Table of band gap and volume per atom: crystals of space group R3m

The table lists the band gap and volume per atom of 9 crystals of space group R3m, calculated with PBEsol+U in SIESTA. Unlike the other columns, the mean atomic mass is fixed by the formula.

```
crystal    band gap (eV)  volume per atom (Å³)  mean atomic mass (u)
PbTiO3               2.0                12.316                  60.6
MgTiO3               2.1                11.678                  24.0
CaTiO3               2.3                11.599                  27.2
TiSnPb2O6            2.5                13.149                  67.7
ZrTiPb2O6            2.7                13.316                  64.9
HfTiPb2O6            2.7                13.139                  73.7
Si3SnO8              2.8                19.921                  27.6
TiSi3O8              4.3                19.124                  21.7
HfSi3O8              4.9                20.025                  32.6
```

The band gap mostly rises with the volume per atom: a larger volume per atom tends to come with a larger band gap. PbTiO3 goes against this: its volume per atom is larger than that of CaTiO3 (12.316 Å³ against 11.599 Å³), yet its band gap is smaller (2.0 eV against 2.3 eV). The volume per atom ranges from 11.599 Å³ for CaTiO3 to 20.025 Å³ for HfSi3O8. With volume per atom 19.921 Å³ for Si3SnO8 and 20.025 Å³ for HfSi3O8, the two are close, yet their band gaps differ clearly: 2.8 eV against 4.9 eV.